Here are calculated Poisson's ratio, volume per atom, Young's modulus and longitudinal speed of sound for 11 crystals of space group Cm. The calculations were done with PET-MAD-S 1.6 in UPET 0.3.1. Whether these crystals can all be made is outside what the calculations show, and a few of them exist only on paper.

| crystal | Poisson's ratio | volume per atom (Å³) | Young's modulus (GPa) | longitudinal speed of sound (km/s) |
|---|---|---|---|---|
| Si9GeC4 | 0.2216 | 13.979 | 222 | 9.0 |
| HfTa2Nb3C6 | 0.2436 | 11.377 | 384 | 6.5 |
| TaNbP4 | 0.2276 | 16.044 | 227 | 6.2 |
| AlGaS3 | 0.2936 | 19.093 | 95 | 6.1 |
| W4Si5Ge3 | 0.1748 | 13.983 | 373 | 6.1 |
| In6PN5 | 0.3271 | 16.985 | 124 | 5.3 |
| LiAgF2 | 0.3854 | 11.602 | 45 | 4.0 |
| AlGa2Cd3Sb3Te3 | 0.2904 | 32.031 | 53 | 3.6 |
| Zn3HgTe2Se2 | 0.3135 | 27.218 | 55 | 3.5 |
| Cd2HgSeS2 | 0.3806 | 26.753 | 39 | 3.5 |
| Sn2Pb4TeSe2S3 | 0.2796 | 28.925 | 46 | 2.9 |

Sorting by Young's modulus puts the crystals roughly, but not exactly, in order of rising longitudinal speed of sound. One exception is Zn3HgTe2Se2: its Young's modulus is higher than that of LiAgF2 (55 GPa against 45 GPa), yet its longitudinal speed of sound is lower (3.5 km/s against 4.0 km/s). Of all entries, HfTa2Nb3C6 has the highest Young's modulus, at 384 GPa, and Cd2HgSeS2 has the lowest, at 39 GPa.